Point defects in crystals that contain chlorine: maximum atomic spin moment, defect formation energy and maximum shift of a host atom

Below are maximum atomic spin moment, defect formation energy and maximum shift of a host atom of 19 point defects in crystals that contain chlorine. We calculated them with the unnamed plane-wave code at the PBEsol level.

| crystal | crystal structure | defect | max. spin moment of an atom (μB) | defect formation energy (eV) | max. shift of a host atom (Å) |
|---|---|---|---|---|---|
| K4Br3Cl | Im-3m | Br vacancy, cell of 31 atoms | 0.02 | 4.2 | 0.035 |
| K3I2Cl | C2/m | I vacancy, +2.4% biaxial strain in the (11-20) plane, cell of 23 atoms | 0.02 | 3.7 | 0.036 |
| Cs3Rb3IBr2Cl3 | Cmm2 | Cl vacancy (next to 2 Br, 4 Cl, 4 Cs and 4 Rb), cell of 35 atoms | 0.02 | 4.4 | 0.076 |
| LiCl | Immm | Cl vacancy, +1.5% biaxial strain in the (110) plane, cell of 53 atoms | 0.02 | 4.6 | 0.017 |
| PbClF | Pmmn | Cl vacancy, −2% biaxial strain in the (100) plane, cell of 23 atoms | 0.03 | 3.5 | 0.046 |
| KClO3 | P2_1/m | K vacancy, cell of 39 atoms | 0.05 | 5.4 | 0.305 |
| NaScNCl | R3m | N vacancy, cell of 51 atoms | 0.08 | 4.2 | 0.133 |
| Cs2AlAgCl6 | Fm-3m | Cs vacancy, cell of 39 atoms | 0.11 | 5.1 | 0.077 |
| PbCl2 | Pnma | Cl vacancy (4-fold site), cell of 23 atoms | 0.12 | 3.1 | 0.565 |
| ThCl4 | I4_1/amd | H interstitial, cell of 31 atoms | 0.15 | 2.4 | 0.167 |
| CdHClO | P6_3mc | Cd vacancy, cell of 31 atoms | 0.16 | 5.8 | 0.429 |
| K2BrClO6 | R3m | Cl vacancy, cell of 69 atoms | 0.27 | 1.7 | 1.256 |
| ThCs2Cl6 | P-3m1 | Cl interstitial, cell of 28 atoms | 0.32 | 1.1 | 0.465 |
| CaCl2O4 | – | Cl vacancy, sheet, cell of 27 atoms | 0.32 | 1.0 | 0.693 |
| CsCl | CsCl type | F interstitial, cell of 33 atoms | 0.36 | −0.6 | 0.413 |
| Sr2CrClO4 | Pbcm | C interstitial, cell of 33 atoms | 1.34 | 4.1 | 0.973 |
| VClO | – | O vacancy, sheet, cell of 23 atoms | 1.53 | 5.0 | 0.064 |
| Zn3CrAs2Cl2 | Cmm2 | As-on-Zn antisite (site 1 of 2), cell of 32 atoms | 3.08 | 1.4 | 0.718 |
| SmClO | P4/nmm | O vacancy, cell of 23 atoms | 5.08 | 2.9 | 0.177 |

The maximum shift of a host atom tends to follow the maximum atomic spin moment. Higher values of one mostly come with higher values of the other. An example against the trend: the O vacancy in VClO has a maximum atomic spin moment of 1.53 μB, the Cl vacancy in PbCl2 one of 0.12 μB. The maximum shift of a host atom of the O vacancy in VClO is 0.064 Å, which is smaller than 0.565 Å for the Cl vacancy in PbCl2.

These are neutral defects. Atoms removed or added are exchanged with the pure elements.